I calculated the longitudinal speed of sound and elastic constant C11 of 16 crystals that contain aluminium with MACE-MPA-0, running MACE 0.3.16, and set out the values in the table below.

```
crystal	structure	longitudinal speed of sound (km/s)	C11 (GPa)
Sc3AlO6	R3	8.767	321
Al2CS	P-4m2	8.533	252
AlP	zinc blende	8.163	131
LuSc3AlN5	R3m	8.151	403
Y2ScAlO6	P-6m2	7.323	213
Al4CuRu	P4/mmm	6.688	227
Al2CuRu	P4/mmm	6.441	290
Al5CuWMo	P4/mmm	6.290	219
Al3CoAg	P3m1	6.241	193
Al4FeHgS8	F-43m	5.768	108
AlRuBi2O6	P4/mmm	5.251	266
Al4AsP3O16	I-4	4.886	46
AlGa2SbAs2	P3m1	4.406	96
AlCuAg2	P3m1	4.070	123
YAlAu	half-Heusler	3.604	97
Mn2AlGaPb2	P4mm	2.731	76
```

The longitudinal speed of sound ranges from 2.731 km/s for Mn2AlGaPb2 to 8.767 km/s for Sc3AlO6. By and large, longitudinal speed of sound and elastic constant C11 move in the same direction in this table.

I note an exception in AlP and AlRuBi2O6. Although AlP has a higher longitudinal speed of sound (8.163 km/s) than AlRuBi2O6 (5.251 km/s), its elastic constant C11 of 131 GPa is lower than the 266 GPa found for AlRuBi2O6. Likewise, Al4AsP3O16 has a higher longitudinal speed of sound than YAlAu, at 4.886 km/s against 3.604 km/s, while its elastic constant C11 of 46 GPa is nonetheless lower than the value of 97 GPa for YAlAu. With a longitudinal speed of sound of 8.163 km/s, AlP is very close to LuSc3AlN5 at 8.151 km/s. The elastic constant C11, on the other hand, is 131 GPa for AlP and 403 GPa for LuSc3AlN5.